# Computed Debye temperature and elastic constant C11 for crystals that contain aluminium

We used MACE with MACE-MPA-0+D3(BJ) to calculate the Debye temperature and elastic constant C11 of 18 crystals that contain aluminium. The table shows the values.

| crystal | structure | elastic Debye temperature (K) | C11 (GPa) |
|---|---|---|---|
| Y2ScAlO6 | P-6m2 | 552.9 | 222.6 |
| InAlN2 | P3m1 | 528.7 | 261.7 |
| Y2Sc2AlN5 | R-3m | 728.8 | 355.7 |
| Al4AsP3O16 | I-4 | 383.4 | 38.1 |
| Al4GaAs5 | I-4 | 349.3 | 125.8 |
| ScAlBi2O6 | P-6m2 | 352.9 | 173.7 |
| Al4GaSb4P | R3m | 276.8 | 104.5 |
| Al5GaN6 | P3m1 | 807.6 | 362.1 |
| YAlO3 | R32 | 600.9 | 317.8 |
| Al2GaInSb4 | P-4m2 | 230.4 | 92.9 |
| Y2Al2InN5 | R3m | 540.4 | 302.4 |
| Al2PN | P3m1 | 546.8 | 172.5 |
| ScAlGa2N4 | P-42m | 594.3 | 248.4 |
| Sc4Al2GaInO12 | R3 | 653.2 | 335.7 |
| LaYScAlO6 | R3 | 582.8 | 326.5 |
| GaAlSb2 | P-4m2 | 250.6 | 101.2 |
| LuAl3O6 | R3 | 647.1 | 378.8 |
| ZnAl4CdO8 | F-43m | 614.3 | 245.6 |

Where the Debye temperature is higher, the elastic constant C11 is usually higher too. For Y2ScAlO6 and InAlN2 the order is not as expected. Y2ScAlO6 has a higher Debye temperature (552.9 K against 528.7 K) and a lower elastic constant C11 (222.6 GPa against 261.7 GPa). The 3 crystals that contain antimony have a mean elastic constant C11 of 99.5 GPa. The others have a mean of 257.8 GPa. The highest elastic constant C11 in the table is that of LuAl3O6, 378.8 GPa. The lowest is that of Al4AsP3O16, 38.1 GPa.